Calculated formation energy and mean nearest-neighbour distance for crystals of three elements

We calculated formation energy and mean nearest-neighbour distance for 7 crystals of three elements with PBE in GPAW 26.7.0, and the results are collected in the table below. Keep in mind that the mean atomic mass is taken from the formula rather than calculated.

```
crystal    structure  formation energy (eV/atom)  mean nearest-neighbour distance (Å)  mean atomic mass (u)
Si10GeC           Cm                        0.16                                2.222                  30.5
FeNiSi4         R-3m                       −0.35                                2.323                  37.8
BaCaAl8         Cmmm                       −0.21                                2.810                  39.3
Al6CoAu        P-6m2                       −0.15                                2.484                  52.2
Cd4SeS3         P3m1                       −0.65                                2.574                  78.1
Lu2Ga3In3       Pmm2                       −0.37                                3.027                 112.9
Pb2SeS          P3m1                       −0.47                                2.907                 131.4
```

Si10GeC comes out on top for formation energy with 0.16 eV/atom, while Cd4SeS3 sits at the bottom with −0.65 eV/atom. Sorting by formation energy mostly sorts by mean atomic mass in reverse: crystals with a higher formation energy generally show a lower mean atomic mass. The trend breaks for Al6CoAu and FeNiSi4. With −0.15 eV/atom against −0.35 eV/atom, the formation energy of Al6CoAu is higher, while its mean atomic mass of 52.2 u is higher than the 37.8 u of FeNiSi4.